Crystals of space group R3m that contain phosphorus compared by elastic constant C13 and Young's modulus

Below are calculated values of elastic constant C13 and Young's modulus for 13 crystals of space group R3m that contain phosphorus. The calculations used PBEsol in VASP 6.6.1.

| crystal | C13 (GPa) | Young's modulus (GPa) |
|---|---|---|
| GaBP2 | 49.83 | 195.21 |
| AlBP2 | 53.02 | 176.16 |
| InBAsP | 49.15 | 114.78 |
| InBP2 | 60.47 | 109.95 |
| AlGa2In2P5 | 41.04 | 104.78 |
| Al4InAs3P2 | 39.93 | 98.08 |
| Al7Sb2As2P3 | 37.71 | 95.46 |
| Al2In3P5 | 41.40 | 94.17 |
| AlIn4P5 | 39.59 | 88.51 |
| Al2In3As3P2 | 36.69 | 85.14 |
| AlIn3Sb2P2 | 32.00 | 63.51 |
| BaPH | 23.78 | 49.47 |
| In5SbP4 | 34.01 | 45.54 |

Sorting by Young's modulus roughly sorts by elastic constant C13 in the same direction. The match is not exact. GaBP2 has a higher Young's modulus than InBP2, at 195.21 GPa against 109.95 GPa. Yet its elastic constant C13 is lower, at 49.83 GPa against 60.47 GPa. Along AlBP2 176.16 GPa, GaBP2 195.21 GPa, InBP2 109.95 GPa, only one element changes, each time to the next one down its group. The Young's modulus goes up at some steps and down at others.